# Gap between filled and empty levels, maximum atomic spin moment and change in volume per atom calculated for iron-doped crystals

The table below lists the gap between filled and empty levels, maximum atomic spin moment and change in volume per atom of 13 iron-doped crystals, all calculated with r2SCAN in the unnamed code.

```
crystal       crystal structure                      defect  gap between filled and empty levels (eV)  max. spin moment of an atom (μB)  change in volume (%)
BaSc2Se4O12                 P-1  Fe-doped, cell of 38 atoms                                      1.69                             2.888                −0.528
SiO2                      I-42d  Fe-doped, cell of 24 atoms                                      0.96                             3.096                 0.681
Li2MgMn3O8                 R-3m  Fe-doped, cell of 28 atoms                                      0.74                             3.168                 0.423
HfO2                   P4_2/nmc  Fe-doped, cell of 48 atoms                                      1.15                             3.226                 0.753
Zn2SeS                     P3m1  Fe-doped, cell of 32 atoms                                      0.00                             3.353                 0.061
MgZn6Te2Se5                 R3m  Fe-doped, cell of 42 atoms                                      0.56                             3.373                −0.023
BaLa2PdO5                P4/mbm  Fe-doped, cell of 36 atoms                                      1.36                             3.440                −0.052
AlGaIn2As2P2               Fmm2  Fe-doped, cell of 32 atoms                                      0.31                             3.502                −0.196
BaSnO3         cubic perovskite  Fe-doped, cell of 40 atoms                                      0.00                             3.520                −1.435
LiNbO3                      R3c  Fe-doped, cell of 40 atoms                                      0.00                             3.536                 0.586
AlGa2In3N6                 P3m1  Fe-doped, cell of 36 atoms                                      0.42                             3.600                 0.189
Ga3AlN4                      Cm  Fe-doped, cell of 32 atoms                                      1.55                             3.603                 0.244
Al3Ga4As5P2                 R3m  Fe-doped, cell of 42 atoms                                      0.12                             3.604                −0.051
```

Of all entries, Fe-doped BaSnO3 has the smallest change in volume per atom at −1.435 %, whereas Fe-doped HfO2 reaches 0.753 %, the largest change in volume per atom listed. Within this set, the maximum atomic spin moment does not follow the change in volume per atom in any obvious way. Splitting the table into the 3 crystals that contain barium and the rest gives mean values of change in volume per atom of −0.672 % and 0.267 %, respectively.